# Results for distance to the site's neighbours, change in volume per atom and maximum gap near the Fermi level of point defects in crystals that contain nitrogen

For 7 point defects in crystals that contain nitrogen, the distance to the site's neighbours, change in volume per atom and maximum gap near the Fermi level were calculated with r2SCAN using VASP, and the values are given below.

```
crystal     crystal structure                      defect  mean distance to neighbours (Å)  change in volume (%)  max. gap near the Fermi level (eV)
Y3Sc2InN6                P2/m  Mg-doped, cell of 24 atoms                            2.404                  -0.1                               1.234
Sc3AlN4                  Cmmm   C-doped, cell of 32 atoms                            2.223                   0.8                               0.295
AlGa4In3N8                 Pm                     12.5% C                            2.084                   1.4                               0.336
InN               zinc blende  Ge-doped, cell of 32 atoms                            2.499                   4.1                               0.201
Si2SnN4                P2_1/m  Sb-doped, cell of 28 atoms                            2.007                   4.4                               1.520
GaB2N3                   Imm2   S-doped, cell of 30 atoms                            1.938                   5.1                               2.361
AlBN2                    P3m1                      25% Si                            1.873                   5.8                               3.025
```

- Crystals with a larger distance to the site's neighbours tend to have a smaller maximum gap near the Fermi level.
- This tendency is not followed by Mg-doped Y3Sc2InN6 and C-doped Sc3AlN4. Although Mg-doped Y3Sc2InN6 has the larger distance to the site's neighbours (2.404 Å, compared with 2.223 Å for C-doped Sc3AlN4), its maximum gap near the Fermi level of 1.234 eV is larger than the 0.295 eV of C-doped Sc3AlN4.
- For the 3 entries that contain indium, the mean maximum gap near the Fermi level comes to 0.590 eV. The other entries give a mean of 1.800 eV.